**Calculated density and Young's modulus of crystals of space group Cmmm**

Using GPAW with PBE, I obtained density and Young's modulus for 10 crystals of space group Cmmm. These are listed in the table.

| crystal | density (g/cm³) | Young's modulus (GPa) |
|---|---|---|
| ReW | 19.75 | 367 |
| GeSnO4 | 6.37 | 261 |
| Mg3ZnO4 | 4.31 | 245 |
| ScTaO4 | 6.60 | 242 |
| TaW | 17.79 | 210 |
| YTaO4 | 6.85 | 206 |
| Sr3CaSe4 | 4.27 | 69 |
| Li4BrCl3 | 2.47 | 48 |
| RbNa3F4 | 3.04 | 29 |
| Cs3RbF4 | 4.24 | 26 |

Of all the crystals, ReW has the highest density, at 19.75 g/cm³, and Li4BrCl3 has the lowest, at 2.47 g/cm³. On the whole, a higher density goes with a higher Young's modulus in this table.

An exception is TaW: its density (17.79 g/cm³) is higher than that of GeSnO4 (6.37 g/cm³), yet its Young's modulus (210 GPa) is lower than that of GeSnO4 (261 GPa). Although the density of Mg3ZnO4 (4.31 g/cm³) is close to that of Cs3RbF4 (4.24 g/cm³), their Young's moduli differ clearly, at 245 GPa and 26 GPa.

As is usual for PBE, the volumes are expected to be slightly larger than measured and the densities slightly lower.